The values in the table below are the substitution energy, distance to the site's neighbours and density of states near the Fermi level of 9 point defects in crystals that contain magnesium, calculated with r2SCAN using VASP.

```
crystal  crystal structure                      defect  substitution energy (eV)  mean distance to neighbours (Å)  DOS within 0.4 eV of the Fermi level (states/eV per atom)
MgPt5P              P4/mmm  Ag-doped, cell of 28 atoms                      3.11                             2.83                                                       0.48
MgCuSn        half-Heusler  Cd-doped, cell of 24 atoms                      0.64                             2.69                                                       0.31
MgCu4Sn              F-43m  Pb-doped, cell of 24 atoms                      0.59                             2.96                                                       0.19
MgZnAg6             P4/mmm  Cd-doped, cell of 32 atoms                      0.37                             2.93                                                       0.27
Mg2Sc             P6_3/mmc  Li-doped, cell of 24 atoms                      0.22                             3.22                                                       0.98
BaMg2             P6_3/mmc  La-doped, cell of 36 atoms                      0.08                             3.83                                                       0.79
BaMg2Tl            Heusler  Sn-doped, cell of 32 atoms                     -0.26                             3.36                                                       0.39
MgZn2          cubic Laves  Hf-doped, cell of 24 atoms                     -0.27                             3.01                                                       0.29
CaMg3                Fm-3m  Au-doped, cell of 32 atoms                     -0.78                             3.02                                                       0.47
```

Of all the crystals in the table, Ag-doped MgPt5P has the highest substitution energy, at 3.11 eV, while Au-doped CaMg3 has the lowest, at -0.78 eV. The substitution energy and the distance to the site's neighbours broadly run against each other here, so that a higher substitution energy usually comes with a smaller distance to the site's neighbours.

La-doped BaMg2 and Au-doped CaMg3 go against the trend. With a substitution energy of 0.08 eV, La-doped BaMg2 lies above Au-doped CaMg3 at -0.78 eV, while its distance to the site's neighbours is larger, at 3.83 Å against 3.02 Å. Li-doped Mg2Sc is likewise out of line when set next to Hf-doped MgZn2. It has the higher substitution energy of the two (0.22 eV, against -0.27 eV for Hf-doped MgZn2), while its distance to the site's neighbours of 3.22 Å is larger than the 3.01 Å found for Hf-doped MgZn2.

The defects are all neutral, and their energies refer to atoms exchanged with the pure elements.